### Effective hole mass, band gap and effective electron mass of crystals of space group Amm2

The table gives calculated effective hole mass, band gap and effective electron mass for 8 crystals of space group Amm2. The calculations were done in GPAW at the GLLB-SC level. All crystal structures come from an earlier relaxation with PBE. The mean atomic mass column is simply worked out from each formula.

<table>
<tr><th>crystal</th><th>hole mass (mₑ)</th><th>band gap (eV)</th><th>electron mass (mₑ)</th><th>mean atomic mass (u)</th></tr>
<tr><td>AlGa3As3P</td><td>0.168</td><td>1.4</td><td>0.079</td><td>61.5</td></tr>
<tr><td>Mg3Cd5Te8</td><td>0.318</td><td>2.2</td><td>0.140</td><td>103.5</td></tr>
<tr><td>Ga3InN4</td><td>0.334</td><td>1.5</td><td>0.120</td><td>47.5</td></tr>
<tr><td>Al4AsP3</td><td>0.354</td><td>2.4</td><td>0.320</td><td>34.5</td></tr>
<tr><td>Mg2Zn2SeS3</td><td>0.591</td><td>3.8</td><td>0.235</td><td>44.3</td></tr>
<tr><td>PbZrO3</td><td>0.734</td><td>4.8</td><td>0.406</td><td>69.3</td></tr>
<tr><td>Ag5PS4Cl2</td><td>1.335</td><td>2.6</td><td>0.250</td><td>64.1</td></tr>
<tr><td>Cd2SeSO8</td><td>2.186</td><td>4.4</td><td>0.480</td><td>38.7</td></tr>
</table>

Crystals with a larger effective hole mass mostly also have a larger effective electron mass. One case that goes against this is Ga3InN4 compared with Mg3Cd5Te8. With an effective hole mass of 0.334 mₑ against 0.318 mₑ, Ga3InN4 has the larger effective hole mass, but its effective electron mass of 0.120 mₑ is smaller than the 0.140 mₑ of Mg3Cd5Te8. Cd2SeSO8 comes out with the largest effective hole mass in the table, 2.186 mₑ, while AlGa3As3P has the smallest, 0.168 mₑ.